We report calculated net spin moments per atom for 11 crystals that contain oxygen. Calculations used PBEsol in GPAW. The calculations used structures relaxed at the r2SCAN level. Unlike the other columns, the mean atomic mass follows from the chemical formula rather than from calculation.

| crystal | mean atomic mass (u) | net moment per atom (μB) |
|---|---|---|
| TiVO4 (Pnc2) | 27 | 0.17 |
| CrHO2 (Pnma) | 21 | 0.75 |
| Sr2LaRuO6 (R-3) | 51 | 0.30 |
| Ca2LaRuO6 (R-3) | 42 | 0.30 |
| MnSeO4 (Cmcm) | 33 | 0.83 |
| Cr2CoO4 (spinel) | 32 | 0.85 |
| Ba2NbFeO6 (P4/mmm) | 52 | 0.41 |
| TaFePb2O6 (Pmm2) | 75 | 0.45 |
| CdFe2O4 (I4_1/amd) | 41 | 0.00 |
| Ti2NbMoO8 (C222) | 34 | 0.22 |
| NiSnO3 (R-3) | 45 | 0.00 |

No clear relation between net spin moment per atom and mean atomic mass is apparent in this set.